**Crystals that contain carbon compared by formation energy and mean nearest-neighbour distance**

This table covers 17 crystals that contain carbon. It shows formation energy and mean nearest-neighbour distance. Each value is an r2SCAN result from VASP.

| crystal | structure | formation energy (eV/atom) | mean nearest-neighbour distance (Å) |
|---|---|---|---|
| Zr2Hf4CN5 | Cm | -1.88 | 2.2479 |
| Zr2CN | Pm | -1.40 | 2.3120 |
| Ta2NbCN2 | Pm | -1.05 | 2.0912 |
| TiTaC2 | P2/m | -0.95 | 2.1768 |
| Ta2Nb4CN2 | C2 | -0.94 | 2.1650 |
| Hf3VWC5 | R3m | -0.78 | 2.2151 |
| NbVC2 | Fd-3m | -0.60 | 2.1418 |
| Ta3NbSiC3 | Immm | -0.24 | 2.2477 |
| TaNb3Si2C6 | P3m1 | -0.09 | 1.9954 |
| ZnPCN | Fdd2 | 0.12 | 1.5270 |
| CdSe3C | R-3c | 0.15 | 2.0461 |
| Fe3GeC | Pm-3m | 0.34 | 2.0058 |
| Sn7C | Cm | 0.44 | 2.5323 |
| Ge4SnC | I-4m2 | 0.51 | 2.3236 |
| MgSb2C2 | P-3m1 | 0.55 | 2.2706 |
| LiTlC | half-Heusler | 0.71 | 2.4043 |
| IrC | Pnma | 0.76 | 1.9745 |

Sn7C has the largest mean nearest-neighbour distance in the table, at 2.5323 Å. ZnPCN has the smallest mean nearest-neighbour distance, at 1.5270 Å. Formation energy and mean nearest-neighbour distance do not follow each other in any clear way in this set.